The table lists density, bulk modulus and mean nearest-neighbour distance for 10 crystals that contain gold. All values were calculated with PBE in SIESTA.

| crystal | structure | density (g/cm³) | bulk modulus (GPa) | mean nearest-neighbour distance (Å) |
|---|---|---|---|---|
| LiAu | CsCl type | 11.246 | 69.4 | 2.69 |
| Ni2AuSn | Heusler | 11.887 | 147.9 | 2.70 |
| CuAu3 | Cu3Au type | 16.292 | 132.2 | 2.87 |
| Al2Au | antifluorite | 7.370 | 101.0 | 2.64 |
| KNa2AuO | P4/mmm | 4.309 | 29.3 | 2.59 |
| AuBi2 | fluorite | 11.317 | 65.3 | 3.08 |
| Li3AuBr4 | I4/mmm | 4.880 | 29.9 | 2.77 |
| ZnAu3 | Cu3Au type | 15.761 | 133.2 | 2.90 |
| Mg6AuPt | P-6m2 | 5.947 | 67.9 | 2.90 |
| Zn3Au | R-3m | 10.492 | 103.4 | 2.72 |

The highest density belongs to CuAu3, at 16.292 g/cm³. The lowest belongs to KNa2AuO, at 4.309 g/cm³. Sorting by bulk modulus roughly sorts by density too. The crystals with a higher bulk modulus mostly show a higher density. Not every pair fits. For Al2Au, the bulk modulus is 101.0 GPa, higher than the 65.3 GPa of AuBi2. Its density of 7.370 g/cm³ is lower than the 11.317 g/cm³ of AuBi2.